This memo covers 13 crystals that contain hafnium. Their elastic constant C11 and minimum optical phonon frequency were calculated with SevenNet 0.13.0 using SevenNet-l3i5+D3(BJ), and the results are tabulated below.

```
crystal                C11 (GPa)  min. optical phonon at Γ (cm⁻¹)
HfRhP (half-Heusler)       135.7                           195.47
HfRhBi (half-Heusler)      190.6                           137.44
HfSi2SnO8 (I-4m2)          395.4                           131.93
HfSi5N8 (R-3m)             549.6                           129.02
Hf2NiPtGe2 (P-4m2)         227.8                            88.46
HfZn2SnO6 (R3)             291.7                            79.66
HfSi5C6 (P3m1)             346.1                            50.46
HfSiC2 (P6_3mc)            274.6                            42.82
HfGe5N8 (I-4)              153.3                            41.40
Hf4SeS7 (P3m1)             125.1                            17.07
BaNaHfNbO6 (F-43m)         352.6                           -50.96
ZrHfPb2O6 (R3m)            228.5                           -94.34
HfTiPb2O6 (Fm-3m)          310.2                          -125.81
```

The minimum optical phonon frequency and the elastic constant C11 do not appear to be related in any consistent way here.

The phonon table reports imaginary frequencies as negative numbers. A structure showing such a value is not stable in the form considered.